**Calculated mean nearest-neighbour distance, surface energy and band gap for films with (001) faces that contain oxygen**

Calculated quantities: mean nearest-neighbour distance, surface energy and band gap. Set: 11 films with (001) faces that contain oxygen. Method: LDA. Program: CP2K.

```
crystal        crystal structure    film  mean nearest-neighbour distance (Å)  surface energy (J/m²)  band gap (eV)
VO2(001)                  rutile   4.2 Å                                 1.79                   1.95           0.00
CdO(001)               rock salt   4.7 Å                                 2.32                   0.85           0.00
SnSO(001)                  P2_13   8.6 Å                                 2.11                   0.81           0.63
GeO2(001)                 rutile   8.7 Å                                 1.79                   2.44           0.78
SnO2(001)                  Fd-3m  11.2 Å                                 2.06                   1.09           1.12
AlGaO3(001)                 C2/m  11.1 Å                                 1.77                   1.57           1.93
TiO2(001)                   Pbcn   4.9 Å                                 1.79                   1.35           2.42
Al2O3(001)                  C2/m  10.9 Å                                 1.75                   1.94           2.96
CaMoO4(001)               I4_1/a  11.3 Å                                 1.87                   0.73           3.17
Al2Ge2O7(001)               C2/c   9.1 Å                                 1.72                   1.45           3.68
SiGeO4(001)               P2_1/c   4.7 Å                                 1.63                   1.41           4.57
```

In general, where the band gap is larger, the mean nearest-neighbour distance is smaller. The tendency does not hold for SnO2(001) compared with VO2(001). Although the band gap of SnO2(001) is larger (1.12 eV against 0.00 eV), its mean nearest-neighbour distance, 2.06 Å, is larger than the 1.79 Å of VO2(001). Of the crystals in the table, 3 contain germanium. Their mean band gap is 3.01 eV, compared with 1.53 eV for the others.